### Table of volume per atom and density, crystals that contain manganese

For 7 crystals that contain manganese, volume per atom and density were computed. The method was PET-OMat-S, and the program was UPET. The table shows the results.

| crystal | structure | volume per atom (Å³) | density (g/cm³) |
|---|---|---|---|
| MnAu2 | I4/mmm | 16.881 | 14.7 |
| Mn3Co2IrGe6 | Cmmm | 15.097 | 8.3 |
| MnNi2Si | Pm-3m | 11.650 | 7.1 |
| Mn2Ni3Pt3 | P4mm | 13.258 | 13.6 |
| MnNiRhPb | F-43m | 15.668 | 11.2 |
| MnFe | Cmme | 11.277 | 8.2 |
| MnO2 | P4_2/mnm | 9.762 | 4.9 |

Crystals with a higher density mostly have a larger volume per atom as well. Mn2Ni3Pt3 does not follow this. Its density is higher than that of Mn3Co2IrGe6, 13.6 g/cm³ against 8.3 g/cm³. Yet its volume per atom is smaller: 13.258 Å³ against 15.097 Å³. We compute density as mean atomic mass over volume per atom. Mass is in u and volume in Å³. The factor 1.6605 converts the result to g/cm³. MnAu2 has the largest volume per atom in the table, 16.881 Å³. The smallest volume per atom belongs to MnO2, with 9.762 Å³.